**Computed mean nearest-neighbour distance, density of states near the Fermi level, energy above the bulk and layer spacing for a set of sheets that contain platinum**

The mean nearest-neighbour distance, density of states near the Fermi level, energy above the bulk and layer spacing given here for 13 sheets that contain platinum were obtained by calculation, with rev-vdW-DF2 as the method and VASP 6.6.1 as the code.

| crystal | form | mean nearest-neighbour distance (Å) | DOS within 0.2 eV of the Fermi level (states/eV per atom) | energy above the bulk (J/m²) | layer spacing (Å) |
|---|---|---|---|---|---|
| TaPtTe5 | 2 layers | 2.737 | 0.274 | 0.361 | 6.7012 |
| PtTe | 4 layers | 2.622 | 0.490 | 0.652 | 6.7068 |
| PtTeSe | 4 layers | 2.618 | 0.321 | 0.619 | 5.0944 |
| Pt3Te2Se4 | 2 layers | 2.593 | 0.305 | 0.577 | 15.1384 |
| HfPtTeSe3 | 2 layers | 2.585 | 0.272 | 0.401 | 6.1726 |
| TiPtTe2Se2 | 3 layers | 2.557 | 0.252 | 0.409 | 6.0872 |
| ZrPtTe2S2 | 2 layers | 2.554 | 0.268 | 0.411 | 6.2512 |
| PtSe2 | 3 layers | 2.531 | 0.209 | 0.464 | 5.0732 |
| TiPtTeSe3 | 2 layers | 2.520 | 0.250 | 0.416 | 6.0936 |
| CrPt3Se8 | 2 layers | 2.516 | 0.291 | 0.516 | 5.1432 |
| PdPtTeS | 4 layers | 2.486 | 0.573 | 0.674 | 6.3160 |
| PtSeS | 5 layers | 2.459 | 0.158 | 0.505 | 4.9439 |
| NiPtS2 | 2 layers | 2.247 | 0.589 | 0.586 | 6.1312 |

Of the crystals in the table, PdPtTeS has the highest energy above the bulk, at 0.674 J/m², and TaPtTe5 the lowest energy above the bulk, at 0.361 J/m². The two properties tend to move together: where the density of states near the Fermi level is higher, the energy above the bulk is usually higher too. The comparison between TaPtTe5 and PtSeS departs from this pattern, since TaPtTe5 has the higher density of states near the Fermi level, 0.274 states/eV per atom against 0.158 states/eV per atom, while its energy above the bulk is lower, 0.361 J/m² against 0.505 J/m².